### Films with (111) faces, calculated density of states near the Fermi level, work function and mean nearest-neighbour distance

All values in this table were calculated with r2SCAN, using the unnamed plane-wave code. It covers the density of states near the Fermi level, work function and mean nearest-neighbour distance of 7 films with (111) faces.

```
crystal       crystal structure                     film  DOS within 0.2 eV of the Fermi level (states/eV per atom)  work function (eV)  mean nearest-neighbour distance (Å)
Pd(111)                     fcc                   15.9 Å                                                       2.05               5.218                                2.760
Al2Au(111)         antifluorite                   13.9 Å                                                       0.41               4.356                                2.576
W(111)                      bcc                    5.5 Å                                                       0.68               4.199                                2.537
Sn(111)                     fcc                    5.6 Å                                                       0.35               4.146                                3.204
Ag2Mo9(111)                   –  10 Å, Ag at the surface                                                       0.80               4.007                                2.644
Sc6In2O(111)              Fm-3m                   10.3 Å                                                       1.27               3.897                                2.431
La3In(111)           Cu3Au type                   14.7 Å                                                       1.18               3.041                                3.441
```

The mean nearest-neighbour distance ranged from 2.431 Å for Sc6In2O(111) to 3.441 Å for La3In(111). The work function and the mean nearest-neighbour distance appeared unrelated for this set.